**Calculated lattice parameter b and band gap for crystals of space group Pm that contain nitrogen**

Each row is one of 11 crystals of space group Pm that contain nitrogen. The columns hold the lattice parameter b and band gap. We calculated them in Quantum ESPRESSO 7.5 with PBE.

| crystal | b (Å) | band gap (eV) |
|---|---|---|
| Y3Sc4InN8 | 3.32 | 0.5 |
| Al4SbAs2N | 3.85 | 0.0 |
| Ga4SbAs2N | 3.92 | 0.0 |
| Al2GaIn5N8 | 3.39 | 0.5 |
| GaIn5N6 | 3.50 | 0.0 |
| In4SbAs2N | 4.21 | 0.0 |
| Al4Ga4P3N5 | 3.44 | 0.0 |
| SiGe5N8 | 3.08 | 2.3 |
| Ga3InAs2N2 | 3.69 | 0.0 |
| AlGa3In2N6 | 3.31 | 0.6 |
| Hf2Ti2CN | 3.21 | 0.0 |

- Compare the lattice parameter b with the band gap. On the whole, a larger lattice parameter b comes with a smaller band gap.
- Compare Al2GaIn5N8 with Hf2Ti2CN. The lattice parameter b is 3.39 Å for Al2GaIn5N8 and 3.21 Å for Hf2Ti2CN. By the tendency, you would expect the opposite of what we find: the band gap of Al2GaIn5N8 is larger, 0.5 eV against 0.0 eV.
- Going down a group gives the series Al4SbAs2N 3.85 Å, Ga4SbAs2N 3.92 Å, In4SbAs2N 4.21 Å. The lattice parameter b rises from each member to the next.